These are my PBE results from VASP for 13 crystals of three elements, listing the volume per atom, minimum direct gap and electronic permittivity of each.

```
crystal  structure  volume per atom (Å³)  minimum direct gap (eV)  electronic relative permittivity
Ba3PbF8      Pm-3m                  19.6                    5.780                             2.555
SrBrF       P4/nmm                  22.7                    4.990                             3.169
BaBrF       P4/nmm                  26.1                    4.863                             3.205
Mg2TiO4     spinel                  10.8                    4.359                             3.748
ScTaO4        P2/c                  12.0                    4.050                             5.078
LiNbO3         R3m                  12.7                    3.719                             4.765
GeSnO4         I-4                  19.6                    2.926                             2.922
CsBiF6         R-3                  20.8                    2.924                             2.197
Al3AsP2      I-4m2                  21.7                    1.882                             8.598
BaMgSe2       R-3m                  28.4                    1.844                             6.404
CaBi2O4     spinel                  17.9                    1.801                             5.453
Ce2ZrO6      P-3m1                  12.8                    1.743                             7.370
YAlP2         P3m1                  25.9                    1.647                             8.623
```

The minimum direct gap and the electronic permittivity run against each other fairly well: a larger minimum direct gap mostly means a lower electronic permittivity, with some exceptions. One case that doesn't fit is BaBrF compared with CsBiF6. The minimum direct gap of BaBrF is 4.863 eV and that of CsBiF6 is 2.924 eV, but the electronic permittivity of BaBrF (3.205) is higher than the 2.197 of CsBiF6. The 4 crystals that contain fluorine have a mean electronic permittivity of 2.782, the others one of 5.885.